### Calculated elastic constant C12, minimum optical phonon frequency, Debye temperature and Young's modulus of crystals of three elements

The table lists the elastic constant C12, minimum optical phonon frequency, Debye temperature and Young's modulus of 11 crystals of three elements, calculated with PET-MAD-S 1.6 in UPET.

| crystal | structure | C12 (GPa) | min. optical phonon at Γ (cm⁻¹) | elastic Debye temperature (K) | Young's modulus (GPa) |
|---|---|---|---|---|---|
| PtPb3S8 | R-3m | 20.49 | 45.93 | 215.1 | 54.0 |
| NaGaS2 | I-42d | 28.61 | 87.98 | 227.3 | 28.9 |
| Mg3GaAs | Pm-3m | 12.69 | -119.13 | 260.2 | 39.9 |
| Y2ClF | R3m | 41.05 | 72.21 | 294.0 | 67.7 |
| Al5In3P8 | P3m1 | 53.71 | 34.16 | 403.0 | 100.9 |
| MoGeO2 | R-3m | 149.80 | 94.26 | 427.9 | 157.6 |
| Hf5SiN8 | R-3m | 153.50 | 57.34 | 443.8 | 246.8 |
| Hf3CdN4 | Pm-3m | 113.95 | 112.04 | 493.4 | 356.4 |
| Ta2Nb3C5 | R-3m | 130.17 | 75.78 | 517.8 | 322.6 |
| ZrTi7S8 | P-6m2 | 65.42 | 149.38 | 547.5 | 193.8 |
| ZrGe2N4 | R3m | 159.58 | 95.97 | 554.2 | 224.8 |

Hf3CdN4 has the highest Young's modulus in the table, at 356.4 GPa, while NaGaS2 has the lowest, at 28.9 GPa. The Debye temperature and the Young's modulus tend to go up and down together across the table. Hf3CdN4 does not follow this pattern: its Young's modulus is higher than that of ZrGe2N4 (356.4 GPa against 224.8 GPa), yet its Debye temperature is lower (493.4 K against 554.2 K). Likewise, Hf5SiN8 has a higher Young's modulus than ZrTi7S8 (246.8 GPa and 193.8 GPa respectively), although its Debye temperature, 443.8 K, is lower than the 547.5 K found for ZrTi7S8. The 3 crystals that contain nitrogen have a mean Young's modulus of 276.0 GPa. For the remainder the mean is 120.7 GPa. Imaginary frequencies are listed here as negative numbers, and any such entry means that this form of the structure is not stable.